### Minimum direct gap and lattice parameter a of crystals of space group I4mm

For 7 crystals of space group I4mm, the minimum direct gap and lattice parameter a were calculated with LDA+U, using SIESTA. The results are given in the following table. Mean atomic masses follow from the formulas alone and are not part of the computed results.

| crystal | mean atomic mass (u) | minimum direct gap (eV) | a (Å) |
|---|---|---|---|
| TaNbO5 | 51 | 1.117 | 5.2056 |
| WSiO5 | 42 | 1.608 | 4.9025 |
| HfWO5 | 63 | 1.321 | 5.2483 |
| TiWO5 | 45 | 0.740 | 5.1360 |
| BaCaTiO4 | 41 | 2.343 | 3.8789 |
| TaSbO5 | 55 | 1.831 | 5.2775 |
| BaSrTiO4 | 48 | 2.366 | 3.9067 |

The lattice parameter a ranges from 3.8789 Å for BaCaTiO4 to 5.2775 Å for TaSbO5. A higher mean atomic mass mostly goes together with a larger lattice parameter a in this table. Against the tendency, HfWO5 shows a higher mean atomic mass than TaSbO5 (63 u against 55 u) together with a smaller lattice parameter a (5.2483 Å against 5.2775 Å). The mean lattice parameter a is 4.3072 Å among the 3 crystals that contain titanium and 5.1585 Å among the remainder.